Ionisation energy and band gap of films that contain arsenic, as calculated

For 7 films that contain arsenic we calculated the ionisation energy and band gap with HSE06 in the unnamed plane-wave code, and the table collects the results. The crystal structures were relaxed beforehand with r2SCAN, and these calculations start from those structures.

```
crystal             crystal structure    film  ionisation energy (eV)  band gap (eV)
FeAsSe(010)                    P2_1/c  14.5 Å                     4.8          0.362
Ga2AgAsSe2(100)                 I-4m2   8.0 Å                     4.8          0.405
Al2CuAsSe2(100)                 I-4m2   7.9 Å                     5.0          0.809
Ga3InSb2As2(11-20)               P3m1  10.7 Å                     5.0          1.182
In2AgAsSe2(100)                 I-4m2   4.3 Å                     5.1          1.120
Al3InBAs5(11-20)                  R3m   7.9 Å                     5.5          1.591
CuPbAsO4(010)                     P-1  11.4 Å                     6.4          3.322
```

Averaged over the 4 crystals that contain selenium, the ionisation energy is 4.9 eV. Over the remaining crystals it is 5.6 eV. If you sort by ionisation energy, the band gap tends to climb along with it. It is a tendency, not a strict rule. In2AgAsSe2(100) and Ga3InSb2As2(11-20) go against the trend. In2AgAsSe2(100) has the higher ionisation energy of the two (5.1 eV versus 5.0 eV), but its band gap of 1.120 eV is smaller than the 1.182 eV we get for Ga3InSb2As2(11-20).